The table lists the maximum atomic spin moments of 8 crystals with the cubic perovskite structure, calculated with LDA in FLEUR. The geometries used were relaxed with PBEsol in advance. The mean atomic mass is not a calculated result but follows from the formula.

| crystal | max. spin moment of an atom (μB) | mean atomic mass (u) |
|---|---|---|
| KNiF3 | 1.5 | 31.0 |
| SrMnO3 | 2.4 | 38.1 |
| NdVO3 | 3.3 | 48.6 |
| NdGaO3 | 3.0 | 52.4 |
| GdGaO3 | 6.9 | 55.0 |
| BaRuO3 | 0.6 | 57.3 |
| LaFeS3 | 2.1 | 58.2 |
| EuNbO3 | 6.7 | 58.6 |

Sorting by mean atomic mass does not bring the maximum atomic spin moment into any clear order. LaFeS3 and EuNbO3 have nearly the same mean atomic mass (58.2 u and 58.6 u) but clearly different maximum atomic spin moment: 2.1 μB against 6.7 μB. The largest maximum atomic spin moment belongs to GdGaO3 and the smallest maximum atomic spin moment to BaRuO3.